For 11 films that contain cadmium, the band gap, ionisation energy, surface energy and electron affinity were calculated with r2SCAN. The calculations were performed with the unnamed code, and the results are collected in the table.

| crystal | crystal structure | film | band gap (eV) | ionisation energy (eV) | surface energy (J/m²) | electron affinity (eV) |
|---|---|---|---|---|---|---|
| CdAg2SiS4(100) | I-42m | 5.5 Å | 2.8 | 6.157 | 0.60 | 3.376 |
| ZnCdTe2(11-20) | P3m1 | 11.0 Å | 2.1 | 5.538 | 0.22 | 3.483 |
| Mg2CdHgTe4(11-20) | P3m1 | 6.9 Å | 2.2 | 5.688 | 0.28 | 3.514 |
| MgCdS2(11-20) | P3m1 | 10.2 Å | 2.9 | 6.475 | 0.53 | 3.610 |
| HfCdO3(11-20) | R3c | 8.3 Å | 2.7 | 6.510 | 1.41 | 3.802 |
| Cd3SeS2(100) | Imm2 | 6.3 Å | 2.1 | 6.025 | 0.45 | 3.966 |
| CdHClO(11-20) | P6_3mc | 5.5 Å | 3.5 | 7.619 | 0.50 | 4.133 |
| CdSe(110) | rock salt | 4.0 Å | 1.3 | 5.423 | 0.41 | 4.165 |
| InCdAgSe3(010) | Cm | 10.7 Å | 1.3 | 5.708 | 0.33 | 4.441 |
| CdF2(111) | fluorite | 12.7 Å | 3.9 | 8.604 | 0.48 | 4.658 |
| CdHgS2(100) | Pna2_1 | 10.8 Å | 1.3 | 5.970 | 0.31 | 4.670 |

The highest surface energy in the table is found for HfCdO3(11-20), at 1.41 J/m², and the lowest for ZnCdTe2(11-20), at 0.22 J/m². Where the surface energy is higher, the ionisation energy is mostly higher too. One deviation from the trend is found when CdAg2SiS4(100) is compared with CdF2(111): with a higher surface energy (0.60 J/m² against 0.48 J/m²), CdAg2SiS4(100) nevertheless has an ionisation energy that is lower (6.157 eV against 8.604 eV).